Table of elastic constant C44, elastic constant C33 and mean nearest-neighbour distance for 16 crystals that contain platinum. The calculations were done in UPET with PET-OMat-S.

\begin{tabular}{lrrr}
\hline
crystal & C44 (GPa) & C33 (GPa) & mean nearest-neighbour distance (Å) \\
\hline
Mn5Co4Pt (P4/mmm) & 108 & 295 & 2.50 \\
MgTaPt2 (P4/mmm) & 104 & 221 & 2.81 \\
PtIrSiGe (P4mm) & 87 & 342 & 2.49 \\
ZnPt6Sn (P4/mmm) & 72 & 240 & 2.79 \\
Al2Co5Pt (R-3m) & 46 & 347 & 2.43 \\
MnFePd9Pt (P3m1) & 46 & 254 & 2.73 \\
Ga2CuPt (P4/mmm) & 45 & 199 & 2.68 \\
NiPtF6 (R-3) & 43 & 88 & 1.98 \\
Cu2AgPt (R-3m) & 39 & 225 & 2.68 \\
PtSi4 (P4/nbm) & 38 & 146 & 2.52 \\
Pd2Pt2SiGe (P-6m2) & 31 & 191 & 2.57 \\
Li2Zn4NiPt (R-3m) & 29 & 192 & 2.54 \\
PtSe (P4\_2/mmc) & 25 & 228 & 2.46 \\
Al9Ni2Pt (P4/mmm) & 22 & 195 & 2.70 \\
Ni3PtGe4 (R3) & 21 & 154 & 2.51 \\
Ga2CuPt4Re (R-3m) & 8 & 213 & 2.61 \\
\hline
\end{tabular}

MgTaPt2 comes out with the largest mean nearest-neighbour distance, 2.81 Å. The smallest mean nearest-neighbour distance belongs to NiPtF6, at 1.98 Å. Sorting by elastic constant C44 leaves the mean nearest-neighbour distance column without any clear trend.